Calculated maximum zone-centre phonon frequency without LO shift, band gap, mean nearest-neighbour distance and minimum optical phonon frequency are given here for 11 crystals that contain potassium. The method is PBE, and the program is GPAW.

\begin{tabular}{lrrrrr}
\hline
crystal & structure & max. phonon at Γ, no LO shift (cm⁻¹) & band gap (eV) & mean nearest-neighbour distance (Å) & min. optical phonon at Γ (cm⁻¹) \\
\hline
KNa2SbCl6 & P4/m & 332 & 1.187 & 2.78 & -117.4 \\
KIO4 & F-43m & 802 & 2.118 & 2.11 & -109.2 \\
K5ICl4 & P4/mmm & 183 & 3.830 & 3.25 & -38.8 \\
K2SnI3Br3 & Fmm2 & 197 & 0.476 & 3.01 & -36.8 \\
KBaI3 & P4/mbm & 123 & 3.297 & 3.51 & -35.7 \\
KCaI3 & P4/mbm & 170 & 3.641 & 3.25 & -28.3 \\
K5LiSe3 & P-62m & 378 & 1.399 & 2.95 & 28.8 \\
K3Sb & P6\_3/mmc & 129 & 0.407 & 3.56 & 36.2 \\
K2Ca2AsP & P4mm & 234 & 1.485 & 3.04 & 46.0 \\
K3Ba & Fm-3m & 79 & 0.000 & 4.53 & 55.6 \\
KYC4 & C2/m & 1863 & 2.212 & 1.76 & 96.9 \\
\hline
\end{tabular}

Sorting the table by the minimum optical phonon frequency does not bring the band gaps into any clear order. The band gap ranges from 0.000 eV for K3Ba to 3.830 eV for K5ICl4. Measured band gaps are usually larger than those from PBE. The table gives imaginary phonon frequencies with a negative sign. Any such entry indicates that this form of the structure is unstable.